### Substitution energy and maximum atomic spin moment for a set of point defects in crystals that contain vanadium

For each of 10 point defects in crystals that contain vanadium, the table gives substitution energy and maximum atomic spin moment. Values are results of PBE+D3(BJ) calculations carried out with the unnamed plane-wave code.

| crystal | crystal structure | defect | substitution energy (eV) | max. spin moment of an atom (μB) |
|---|---|---|---|---|
| VSnS4 | P2/m | Al-doped, cell of 24 atoms | -1.4 | 0.6 |
| VWS4 | P-6m2 | Ta-doped, cell of 24 atoms | -0.5 | 0.7 |
| VMo3S8 | Imm2 | Sc-doped, cell of 24 atoms | 0.1 | 0.1 |
| VWSeS3 | P3m1 | Cr-doped, cell of 24 atoms | 0.6 | 1.0 |
| VSe2 | CdI2 type | As-doped, +1.5% biaxial strain in the (0001) plane, cell of 24 atoms | 1.0 | 0.7 |
| VMoS4 | P-6m2 | Te-doped, cell of 24 atoms | 1.2 | 0.6 |
| NbVW2S8 | Pmm2 | P-doped, cell of 24 atoms | 1.8 | 0.7 |
| ZrVS4 | P-6m2 | P-doped, +1% biaxial strain in the (0001) plane, cell of 24 atoms | 2.5 | 0.8 |
| VMoTeS3 | P3m1 | In-doped, cell of 24 atoms | 3.8 | 0.5 |
| VWO4 | P-6m2 | As-doped, cell of 24 atoms | 4.4 | 0.4 |

- At the upper end of the maximum atomic spin moment range is Cr-doped VWSeS3 with 1.0 μB. At the lower end is Sc-doped VMo3S8 with 0.1 μB.
- Within this set, the maximum atomic spin moment does not follow the substitution energy in any evident way.
- A mean maximum atomic spin moment of 0.4 μB is found for the 3 crystals that contain molybdenum, and one of 0.7 μB for the rest.

The defects are neutral. Their energies refer to atoms exchanged with the pure elements.